**Table of densities of states near the Fermi level for crystals that contain selenium**

Calculated values only: densities of states near the Fermi level of 9 crystals that contain selenium, obtained with GPAW at the WC level. All calculations start from structures relaxed with r2SCAN. Mean atomic mass follows from the chemical formula alone and is given for comparison.

<table>
<tr><th>crystal</th><th>DOS within 0.2 eV of the Fermi level (states/eV per atom)</th><th>mean atomic mass (u)</th></tr>
<tr><td>ZnPb2TeSe2 (I4/mmm)</td><td>0.1</td><td>127.6</td></tr>
<tr><td>Bi2AsSeCl (I-4m2)</td><td>0.1</td><td>121.5</td></tr>
<tr><td>In2TeSe (R-3m)</td><td>0.5</td><td>109.1</td></tr>
<tr><td>Ta2Se5 (Cmmm)</td><td>0.6</td><td>108.1</td></tr>
<tr><td>Cd2TeSe (P4/nmm)</td><td>0.3</td><td>107.8</td></tr>
<tr><td>NiTeSe (P3m1)</td><td>0.5</td><td>88.4</td></tr>
<tr><td>GaInSe2 (R3m)</td><td>0.1</td><td>85.6</td></tr>
<tr><td>Cu2GeSe3 (Imm2)</td><td>0.2</td><td>72.8</td></tr>
<tr><td>FeCu3Se2S2 (Cmm2)</td><td>0.4</td><td>58.6</td></tr>
</table>

For these entries, density of states near the Fermi level and mean atomic mass appear unrelated.